The volume per atom, density and formation energy of crystals with the cubic perovskite structure that contain oxygen

For 10 crystals with the cubic perovskite structure that contain oxygen, the table shows the volume per atom, density and formation energy. These were obtained from SevenNet-0 calculations in SevenNet.

| crystal | volume per atom (Å³) | density (g/cm³) | formation energy (eV/atom) |
|---|---|---|---|
| KNbO3 | 13.364 | 4.473 | −2.470 |
| TiGeO3 | 11.671 | 4.795 | −1.967 |
| ZrGeO3 | 14.175 | 4.963 | −1.969 |
| BaZrO3 | 15.404 | 5.963 | −3.269 |
| SrRuO3 | 12.621 | 6.228 | −1.768 |
| HfGeO3 | 13.666 | 7.269 | −2.171 |
| SmCuO3 | 11.077 | 7.852 | −1.906 |
| SiPbO3 | 10.535 | 8.930 | −1.799 |
| RuPbO3 | 12.816 | 9.232 | −0.928 |
| HfPbO3 | 14.359 | 10.031 | −2.579 |

The volume per atom is largest for BaZrO3, with 15.404 Å³. It is smallest for SiPbO3, with 10.535 Å³. As a tendency, the formation energy is lower in crystals whose volume per atom is larger. This does not hold for every pair. The tendency fails for RuPbO3 and SmCuO3. Of the two, RuPbO3 has the larger volume per atom, with 12.816 Å³ against 11.077 Å³. But the formation energy of RuPbO3 is higher: −0.928 eV/atom against −1.906 eV/atom. Consider TiGeO3 11.671 Å³, ZrGeO3 14.175 Å³, HfGeO3 13.666 Å³. Only one element changes, going down its group. The volume per atom shows no steady trend.